Density and mean nearest-neighbour distance for a set of crystals of space group I-4m2 that contain antimony

We calculated the density and mean nearest-neighbour distance of 16 crystals of space group I-4m2 that contain antimony with PET-MAD-S 1.6+D3(BJ). The calculations used UPET. The table gives the results. The column for mean atomic mass is derived from the formula rather than calculated.

| crystal | mean atomic mass (u) | density (g/cm³) | mean nearest-neighbour distance (Å) |
|---|---|---|---|
| Al3Sb2P | 59.24 | 3.8 | 2.534 |
| Al3SbAs2 | 58.76 | 4.0 | 2.498 |
| Al2InSb3 | 89.01 | 4.8 | 2.689 |
| Ga3SbP2 | 65.48 | 4.8 | 2.415 |
| In5SbP4 | 81.98 | 5.0 | 2.579 |
| Al2Ga3Sb5 | 87.19 | 5.0 | 2.650 |
| AlGa2Sb3 | 88.62 | 5.1 | 2.648 |
| Al2In3Sb5 | 100.72 | 5.2 | 2.727 |
| Al3GaIn4Sb8 | 99.00 | 5.2 | 2.704 |
| Al2B3Sb5 | 69.52 | 5.2 | 2.380 |
| AlIn2Sb3 | 103.65 | 5.3 | 2.741 |
| AlB2Sb3 | 68.98 | 5.4 | 2.358 |
| AlGa3In4Sb8 | 104.34 | 5.5 | 2.701 |
| Ga3In2SbAs4 | 86.03 | 5.6 | 2.532 |
| Ga3In2Sb5 | 104.76 | 5.7 | 2.688 |
| In5SbAs4 | 99.55 | 5.7 | 2.652 |

For mean nearest-neighbour distance, AlIn2Sb3 stands at the top with 2.741 Å. AlB2Sb3 stands at the bottom with 2.358 Å. In most cases, a higher mean atomic mass goes with a larger mean nearest-neighbour distance. An exception is Al2B3Sb5. Its mean atomic mass of 69.52 u is higher than the 59.24 u of Al3Sb2P. Its mean nearest-neighbour distance of 2.380 Å is smaller than the 2.534 Å of Al3Sb2P. Likewise, AlB2Sb3 has a higher mean atomic mass than Al3SbAs2 (68.98 u vs. 58.76 u) but a smaller mean nearest-neighbour distance (2.358 Å vs. 2.498 Å).